This section reports calculated values of the volume per atom, minimum direct gap and shortest interatomic distance for 10 crystals of two elements. All calculations were carried out in the unnamed plane-wave code at the PBEsol level.

```
crystal              volume per atom (Å³)  minimum direct gap (eV)  shortest distance (Å)
NaBr (rock salt)                    26.03                      4.1                   2.96
MoS2 (2H-MoS2 type)                 16.34                      1.8                   2.38
Ta2O5 (Pmmm)                        13.02                      0.5                   1.83
HfO2 (P4_2/nmc)                     10.96                      4.7                   2.06
HfO2 (CdI2 type)                    13.42                      4.8                   2.09
SrF2 (fluorite)                     15.91                      7.0                   2.49
RbCl (CsCl type)                    29.36                      5.0                   3.37
MgO (wurtzite)                      11.86                      3.4                   1.98
SiC (P6_3mc)                        10.34                      3.2                   1.88
SiC (zinc blende)                   10.34                      4.5                   1.89
```

The crystals RbCl and Ta2O5 mark the two ends of the range in shortest interatomic distance, with 3.37 Å and 1.83 Å, respectively. As a rule, though not without exceptions, a larger volume per atom is accompanied by a larger shortest interatomic distance. Against this tendency, Ta2O5 has a larger volume per atom than HfO2 (P4_2/nmc) (13.02 Å³ and 10.96 Å³) but a smaller shortest interatomic distance (1.83 Å and 2.06 Å). Averaged over the 4 crystals that contain oxygen, the shortest interatomic distance is 1.99 Å. The average for the other crystals is 2.50 Å.